Calculations with PBEsol in VASP 6.6.1 yielded the elastic constant C12, volume per atom and elastic constant C11 of 14 crystals that contain rubidium, which are listed below. These results do not imply that all of the crystals can be prepared. Calculations of this kind are silent on that question, and some of the structures are hypothetical.

| crystal | C12 (GPa) | volume per atom (Å³) | C11 (GPa) |
|---|---|---|---|
| CsRbPtI6 (F-43m) | 9 | 39.2 | 17.05 |
| CsRbSnBr6 (F-43m) | 9 | 34.2 | 17.98 |
| Rb2PtCl4 (P4/mmm) | 5 | 31.6 | 24.14 |
| Cs3RbI4 (Im-3m) | 7 | 44.9 | 25.84 |
| Rb2Se (antifluorite) | 10 | 42.0 | 26.74 |
| RbInTe2 (I4/mcm) | 11 | 35.3 | 30.57 |
| Cs3RbBr4 (Im-3m) | 8 | 37.4 | 32.19 |
| Rb2ScInSe4 (I-42m) | 9 | 29.3 | 40.66 |
| Rb2Ca2SbAs (P4mm) | 5 | 37.0 | 42.60 |
| RbBa2PCl2 (P-6m2) | 21 | 34.7 | 44.19 |
| Rb2NaInF6 (Fm-3m) | 22 | 16.4 | 79.95 |
| Cs3RbF4 (Im-3m) | 7 | 22.2 | 82.57 |
| RbLuS2 (R-3m) | 24 | 25.3 | 94.51 |
| RbScHf2O6 (P4/mmm) | 86 | 14.7 | 307.80 |

Crystals with a larger volume per atom tend to have a lower elastic constant C11. Not all crystals follow this pattern. The volume per atom is larger for Cs3RbBr4 (37.4 Å³) than for CsRbSnBr6 (34.2 Å³), whereas the elastic constant C11 of Cs3RbBr4 (32.19 GPa) is higher than that of CsRbSnBr6 (17.98 GPa). A further exception is found for Rb2Ca2SbAs and Rb2PtCl4. Although Rb2Ca2SbAs has the larger volume per atom (37.0 Å³ against 31.6 Å³), its elastic constant C11 is higher than that of Rb2PtCl4 (42.60 GPa against 24.14 GPa). Of all entries, Cs3RbI4 shows the largest volume per atom, 44.9 Å³, and RbScHf2O6 the smallest, 14.7 Å³.